For 15 point defects in crystals that contain nitrogen, the table gives the maximum shift of a host atom and outward shift of the neighbours, as calculated with PET-MAD-S 1.6 in UPET.

| crystal | crystal structure | defect | max. shift of a host atom (Å) | mean outward shift of neighbours (Å) |
|---|---|---|---|---|
| Ga2CuSiN4 | P-6m2 | N vacancy (next to 3 Cu), cell of 31 atoms | 0.352 | −0.4 |
| YSc2AlN4 | P2/m | Al vacancy, cell of 31 atoms | 0.251 | 0.2 |
| B2PN | R3m | N-on-P antisite, cell of 52 atoms | 0.251 | −0.2 |
| Ti7WN8 | P-3m1 | Ti vacancy (site 1 of 3), cell of 31 atoms | 0.218 | 0.1 |
| Al2Ga3InN6 | P3m1 | In-on-Ga antisite (site 2 of 3), cell of 36 atoms | 0.158 | 0.2 |
| InN | rock salt | In vacancy, cell of 31 atoms | 0.154 | 0.2 |
| Hf3InN4 | Pm-3m | Hf vacancy, cell of 63 atoms | 0.103 | 0.1 |
| Zr3HfN4 | Imm2 | Zr vacancy (site 1 of 2), cell of 31 atoms | 0.102 | 0.1 |
| WMo3N4 | P-3m1 | W-on-Mo antisite (site 1 of 2), cell of 32 atoms | 0.097 | 0.0 |
| HfWN2 | P-6m2 | Hf vacancy, cell of 35 atoms | 0.076 | 0.1 |
| ZrN | rock salt | Zr vacancy, cell of 31 atoms | 0.067 | 0.1 |
| HfTiN2 | P4/mmm | Hf-on-Ti antisite, cell of 32 atoms | 0.060 | 0.0 |
| Hf2Ti2CN3 | P4/mmm | N vacancy (next to 4 Hf and 2 Ti), cell of 31 atoms | 0.043 | 0.0 |
| ScAlN2 | R-3m | N vacancy (next to 6 Sc), cell of 31 atoms | 0.039 | 0.0 |
| Ti2NbMoN4 | P3m1 | Ti-on-Mo antisite, cell of 32 atoms | 0.021 | 0.0 |

The outward shift of the neighbours does not follow the maximum shift of a host atom in any clear way. For the 5 crystals that contain hafnium, the maximum shift of a host atom averages 0.077 Å. For the remaining crystals it averages 0.161 Å. Maximum shift of a host atom: maximum 0.352 Å (the N vacancy in Ga2CuSiN4), minimum 0.021 Å (the Ti-on-Mo antisite in Ti2NbMoN4).